### Table of minimum direct gaps for crystals that contain oxygen

This table holds minimum direct gaps for 16 crystals that contain oxygen. The values come from PW91 calculations in GPAW. The structures were relaxed beforehand with PBE. Unlike the other columns, the mean atomic mass follows directly from the formula.

| crystal | structure | minimum direct gap (eV) | mean atomic mass (u) |
|---|---|---|---|
| VGaO4 | Cmmm | 0.3 | 30.8 |
| In2O3 | C2/m | 0.6 | 55.5 |
| GaIn3O6 | R3 | 1.3 | 51.0 |
| TiSnO3 | R-3 | 1.9 | 42.9 |
| LuGa3O6 | Cm | 2.1 | 48.0 |
| Li2TaNbO6 | P4/m | 2.4 | 38.4 |
| In2PbO4 | Cc | 2.5 | 71.5 |
| KZr2BiO6 | P4/mmm | 2.6 | 52.7 |
| KLaHf2O6 | Fm-3m | 2.6 | 63.1 |
| Sr2TaBiO6 | I4/m | 2.7 | 66.1 |
| KLiNb2O6 | R3 | 2.7 | 32.8 |
| SrZrSnPbO6 | Pm | 2.7 | 60.1 |
| NbInO4 | P2/c | 3.1 | 45.3 |
| Al2GaInO6 | R3 | 3.1 | 33.5 |
| ScInSi2O7 | C2 | 3.5 | 29.8 |
| CaZrO3 | cubic perovskite | 3.6 | 35.9 |

No clear trend links mean atomic mass and minimum direct gap across these crystals. Mean minimum direct gap: 1.7 eV for the 4 crystals that contain gallium, 2.6 eV for the rest.